## Computed values of change in volume per atom, distance to the site's neighbours and gap between filled and empty levels for selenium-doped crystals that contain oxygen

Using r2SCAN in VASP 6.6.1, the change in volume per atom, distance to the site's neighbours and gap between filled and empty levels were calculated for 11 selenium-doped crystals that contain oxygen, and these values make up the table below.

```
crystal	crystal structure	defect	change in volume (%)	mean distance to neighbours (Å)	gap between filled and empty levels (eV)
Mg2GeO4	spinel	Se-doped, cell of 56 atoms	3.57	2.1758	2.32
AlAgO2	P6_3/mmc	Se-doped, cell of 32 atoms	5.76	2.3698	1.55
ZnGaNO	Pca2_1	Se-doped, cell of 32 atoms	5.64	2.3746	0.00
PbTiO3	P4mm	Se-doped, cell of 30 atoms	0.05	2.5185	0.91
AlCuO2	P6_3/mmc	Se-doped, cell of 32 atoms	4.45	2.4035	1.49
SiO2	P6_322	Se-doped, cell of 36 atoms	0.15	1.8990	3.74
CsClO3	R3m	Se-doped, cell of 35 atoms	0.88	1.6690	1.13
CaH2CClO3	C2/m	Se-doped, cell of 32 atoms	1.64	2.2463	0.83
ZnO	rock salt	Se-doped, cell of 54 atoms	3.38	2.3653	1.12
Y2Ti2O7	Fd-3m	Se-doped, cell of 44 atoms	7.07	2.5948	3.03
Li2ZrTeO6	R3	Se-doped, cell of 40 atoms	-1.87	1.8184	2.74
```

Of all the crystals in the table, Se-doped SiO2 has the largest gap between filled and empty levels at 3.74 eV, while Se-doped ZnGaNO has the smallest gap between filled and empty levels at 0.00 eV. Knowing the distance to the site's neighbours of a crystal in this table does not give a clear indication of its gap between filled and empty levels. Although the distance to the site's neighbours of Se-doped AlAgO2 (2.3698 Å) is almost equal to that of Se-doped ZnGaNO (2.3746 Å), the two crystals differ clearly in gap between filled and empty levels, with 1.55 eV and 0.00 eV.